### A table of degree of spin polarisation near the Fermi level and net spin moment per atom for crystals that contain rhodium

For 6 crystals that contain rhodium, we calculate the degree of spin polarisation near the Fermi level and net spin moment per atom with WC, running the calculations in FLEUR, and collect the results in the table below. The structures come from an earlier relaxation with PBEsol. The mean atomic mass does not come from the calculations. It follows directly from the chemical formula.

| crystal | mean atomic mass (u) | degree of spin polarisation (%) | net moment per atom (μB) |
|---|---|---|---|
| AlCoRh (Pmmm) | 63 | 50.8 | 0.676 |
| Ni4Rh (R-3m) | 68 | 56.0 | 0.656 |
| Mn2GaRh (P4/mmm) | 71 | 29.5 | 1.850 |
| Co2Rh (I4/mcm) | 74 | 35.4 | 1.339 |
| AlRhRu (Pmmm) | 77 | 2.7 | 0.140 |
| Co3Rh3W2 (Amm2) | 107 | 2.9 | 0.153 |

The degree of spin polarisation near the Fermi level ranges from 2.7 % for AlRhRu up to 56.0 % for Ni4Rh. Crystals with a higher degree of spin polarisation near the Fermi level mostly have a lower mean atomic mass. With a degree of spin polarisation near the Fermi level of 56.0 %, Ni4Rh outranks AlCoRh at 50.8 %. Its mean atomic mass, however, comes out higher: 68 u for Ni4Rh against 63 u for AlCoRh.